## Calculated transverse speed of sound, maximum zone-centre phonon frequency without LO shift, elastic constant C11 and bulk modulus of crystals with the Heusler structure that contain lead

The table lists the transverse speed of sound, maximum zone-centre phonon frequency without LO shift, elastic constant C11 and bulk modulus of 9 crystals with the Heusler structure that contain lead. All values were calculated with PBEsol in VASP 6.6.1.

```
crystal  transverse speed of sound (km/s)  max. phonon at Γ, no LO shift (cm⁻¹)  C11 (GPa)  bulk modulus (GPa)
NaLi2Pb                             1.824                                   277         36                  24
Li2InPb                             1.569                                   278         48                  37
Ac2ZnPb                             1.282                                    91         59                  47
CdCu2Pb                             0.264                                   116         83                  81
LiRuPb2                             1.233                                   266        109                  90
YCu2Pb                              1.771                                   168        111                  84
YPd2Pb                              1.547                                   156        131                 111
LuPd2Pb                             1.460                                   123        132                 116
ZnNi2Pb                             1.313                                   175        144                 130
```

The elastic constant C11 and the bulk modulus tend to rise together. A higher elastic constant C11 mostly goes with a higher bulk modulus. YCu2Pb is an exception. Its elastic constant C11 is higher than that of LiRuPb2 (111 GPa against 109 GPa). But its bulk modulus is lower: 84 GPa against 90 GPa. Among the crystals, 3 contain lithium. On average, their elastic constant C11 is 64 GPa. The remaining crystals average 110 GPa.